Computed lattice parameter c, minimum direct gap and mean nearest-neighbour distance for a set of crystals of space group P4/nmm

For 6 crystals of space group P4/nmm, the lattice parameter c, minimum direct gap and mean nearest-neighbour distance were calculated with rSCAN using GPAW 26.7.0, and the results are collected in the following table.

\begin{tabular}{lrrr}
\hline
crystal & c (Å) & minimum direct gap (eV) & mean nearest-neighbour distance (Å) \\
\hline
LiBeP & 6.011 & 1.95 & 2.345 \\
LiBeAs & 6.207 & 1.73 & 2.436 \\
LiBeSb & 6.619 & 0.95 & 2.648 \\
KLiSe & 7.223 & 3.19 & 2.873 \\
RbLiSe & 7.507 & 2.96 & 2.930 \\
CsLiSe & 7.971 & 2.82 & 2.996 \\
\hline
\end{tabular}

Sorting by lattice parameter c reproduces the order obtained by sorting by mean nearest-neighbour distance, entry for entry. For KLiSe 2.873 Å, RbLiSe 2.930 Å, CsLiSe 2.996 Å, each step down the group of the varying element raises the mean nearest-neighbour distance.